**Point defects in crystals that contain chromium, computed distance to the site's neighbours, density of states near the Fermi level and change in volume per atom**

The following table contains the distance to the site's neighbours, density of states near the Fermi level and change in volume per atom of 12 point defects in crystals that contain chromium. All values are calculated, using r2SCAN in VASP.

```
crystal,crystal structure,defect,mean distance to neighbours (Å),DOS within 0.4 eV of the Fermi level (states/eV per atom),change in volume (%)
CrW2MoC4,Pmm2,25% Re,2.182,0.196,-0.72
NbCrO4,I-4m2,5% N,1.935,0.236,-0.47
CrO2,P4_2/mnm,"Sb-doped, cell of 24 atoms",1.966,0.257,3.32
Ti2CrN3,P-3m1,12.5% W,2.155,0.297,0.66
Ti3CrN4,Pm-3m,6.25% Cl,2.376,0.381,4.55
Cr,bcc,6.25% Ti,2.497,0.589,2.23
TiCr3Al2C2,P3m1,16.7% Nb,2.172,0.634,4.19
LiCrRu2,Heusler,"Ni-doped, cell of 32 atoms",2.492,0.671,-0.62
Cr2AlC,P6_3/mmc,12.5% In,2.781,0.795,1.71
TaCr2,cubic Laves,"Mn-doped, cell of 24 atoms",2.430,1.025,-0.32
Cr3Ir,Pm-3n,25% Ru,2.557,1.298,-0.29
Cr3Rh,Pm-3n,"Au-doped, cell of 32 atoms",2.640,1.323,1.09
```

Ti3CrN4 with 6.25% Cl shows the largest change in volume per atom, 4.55 %, whereas CrW2MoC4 with 25% Re shows the smallest, -0.72 %. Within this set, the change in volume per atom shows no evident dependence on the density of states near the Fermi level.